Calculated distance to the site's neighbours and change in volume per atom of tellurium-doped crystals that contain arsenic

Using UPET 0.3.1 at the PET-OMat-S level, the distance to the site's neighbours and change in volume per atom were worked out for 14 tellurium-doped crystals that contain arsenic, as the table shows.

| crystal | crystal structure | defect | mean distance to neighbours (Å) | change in volume (%) |
|---|---|---|---|---|
| CaCuAs | P6_3/mmc | Te-doped, cell of 24 atoms | 2.58 | 2.6 |
| Al6Sb5As | Pm | Te-doped, cell of 24 atoms | 2.77 | 0.3 |
| AlGa2Sb2As | Imm2 | Te-doped, cell of 30 atoms | 2.77 | 0.7 |
| In4SbAsP2 | Cm | Te-doped, cell of 32 atoms | 2.92 | 0.4 |
| In3AsPN | P3m1 | Te-doped, cell of 54 atoms | 2.83 | 1.0 |
| Al4SbAs3 | P-43m | Te-doped, cell of 32 atoms | 2.75 | 1.6 |
| Al4GaSbAs4 | R3m | Te-doped, cell of 30 atoms | 2.75 | 2.1 |
| GaInAsP | R3m | Te-doped, cell of 28 atoms | 2.82 | 3.0 |
| Al2AsP | Pm | Te-doped, cell of 48 atoms | 2.68 | 0.9 |
| Al4SbAsP2 | R3m | Te-doped, cell of 32 atoms | 2.69 | 0.0 |
| Ga2InBiAs2 | P3m1 | Te-doped, cell of 24 atoms | 2.87 | 0.5 |
| Al2Ga2SbAs3 | Pmm2 | Te-doped, cell of 32 atoms | 2.74 | 0.4 |
| Ga3Sb2As | P3m1 | Te-doped, cell of 24 atoms | 2.80 | 3.0 |
| Al2Ga5As6P | R3m | Te-doped, cell of 42 atoms | 2.72 | 1.6 |

No clear link between the change in volume per atom and the distance to the site's neighbours emerged from these values. The 4 crystals that contain indium had a mean distance to the site's neighbours of 2.86 Å, the rest one of 2.73 Å.